Results for crystals of space group F222: lattice parameter b, formation energy and lattice parameter a

Computed values of the lattice parameter b, formation energy and lattice parameter a are given for 12 crystals of space group F222. We used SevenNet-0 within SevenNet.

```
crystal	b (Å)	formation energy (eV/atom)	a (Å)
TiVSi4	8.0436	-0.532	4.67
TiNbSi4	8.3285	-0.589	4.77
TiWSi2Ge2	8.3539	-0.377	4.82
ZrTiSi4	8.4081	-0.577	4.90
TiVGe4	8.4653	-0.335	4.96
ScVGe4	8.5816	-0.341	5.05
TiNbGe4	8.6189	-0.427	5.03
ZrVGe4	8.6380	-0.352	5.01
LuVGe4	8.6927	-0.277	5.10
ScTaGa2As2	8.8166	-0.424	5.09
Hf3Co4Ni2Si6	9.5598	-0.791	5.31
HfCoNiSi2	9.5961	-0.789	5.32
```

At 9.5961 Å, HfCoNiSi2 shows the largest lattice parameter b of the set. TiVSi4 shows the smallest, with 8.0436 Å. Crystals with a larger lattice parameter b tend to have a larger lattice parameter a. The trend is not strict. An exception appears for ZrVGe4 and ScVGe4. Their lattice parameters b are 8.6380 Å and 8.5816 Å, so the lattice parameter b of ZrVGe4 is larger. Their lattice parameters a are 5.01 Å and 5.05 Å, so the lattice parameter a of ZrVGe4 is smaller. For the 6 crystals that contain titanium, the lattice parameter b averages 8.3697 Å. For the others, it averages 8.9808 Å.